# Calculated elastic constant C33, shear modulus and density of crystals of space group P3m1

Calculations with PET-OMat-S in UPET 0.3.1 were carried out for 10 crystals of space group P3m1, and the resulting elastic constant C33, shear modulus and density are collected below.

| crystal | C33 (GPa) | shear modulus (GPa) | density (g/cm³) |
|---|---|---|---|
| AlGa2In3P6 | 143.2 | 37.4 | 4.086 |
| AlIn2AsP2 | 121.1 | 31.6 | 4.282 |
| CaAl2SiPb | 57.2 | 5.5 | 4.428 |
| BaSiBH | 94.0 | 54.9 | 4.522 |
| In3SbAs2 | 82.3 | 19.9 | 5.337 |
| Cd2Hg2TeS3 | 81.1 | 14.0 | 6.095 |
| ZrMoCN | 485.2 | 132.5 | 7.915 |
| Fe6Si3SnPb2 | 210.9 | 53.8 | 8.376 |
| NbAl2Co8W | 332.4 | 63.1 | 9.219 |
| In4Au3Sn2 | 65.6 | 15.7 | 9.408 |

For In4Au3Sn2, a density of 9.408 g/cm³ is obtained, the highest in the table. The lowest, 4.086 g/cm³, is obtained for AlGa2In3P6. No consistent tendency linking the shear modulus to the density is observed in the table.